Here I have collected transverse speed of sound and degree of spin polarisation near the Fermi level for 9 crystals that contain nickel. All values were calculated with r2SCAN, using the unnamed plane-wave code.

| crystal | structure | transverse speed of sound (km/s) | degree of spin polarisation (%) |
|---|---|---|---|
| Mn4Co3Ni | P4/mmm | 3.680 | 83.67 |
| Co7Ni2 | P-31m | 3.275 | 70.95 |
| Ni2Rh7 | P-31m | 3.386 | 5.41 |
| Ni7Cu | Fm-3m | 3.261 | 75.59 |
| FeNiPd2 | P4/mmm | 2.784 | 60.89 |
| Al2Ni5Pt | I4/mmm | 3.271 | 60.43 |
| MnGaNiRh | Pmmm | 2.594 | 8.09 |
| LiNi8 | I4/mmm | 3.288 | 75.54 |
| MnFeNi6 | Fm-3m | 3.489 | 37.78 |

The transverse speed of sound is highest for Mn4Co3Ni, with 3.680 km/s, and lowest for MnGaNiRh, with 2.594 km/s. There is no clear link between transverse speed of sound and degree of spin polarisation near the Fermi level in this set.